Degree of spin polarisation near the Fermi level, net spin moment per atom and lattice parameter c in crystals of space group P4/mmm, computed values

Here you find calculated degree of spin polarisation near the Fermi level, net spin moment per atom and lattice parameter c for 7 crystals of space group P4/mmm. The method is r2SCAN-L, and the program is VASP.

```
crystal	degree of spin polarisation (%)	net moment per atom (μB)	c (Å)
CaCrO2	74.96	0.75	3.15
CaNiO2	51.87	0.06	3.20
CaMnO2	25.54	0.84	3.24
NiPt	58.43	0.55	3.60
FeNiPt2	57.93	1.21	3.65
FeCu	62.62	1.38	3.72
FePt	45.18	1.68	3.77
```

- Crystals with a larger net spin moment per atom tend to have a larger lattice parameter c as well.
- Compare CaCrO2 (net spin moment per atom 0.75 μB, lattice parameter c 3.15 Å) with CaNiO2 (net spin moment per atom 0.06 μB, lattice parameter c 3.20 Å). CaCrO2 has the larger net spin moment per atom, yet the smaller lattice parameter c.
- CaNiO2 has the smallest net spin moment per atom of all entries. FePt has the largest net spin moment per atom.
- 3 crystals in the table contain iron. Their mean net spin moment per atom is 1.42 μB. For the others, the mean is 0.55 μB.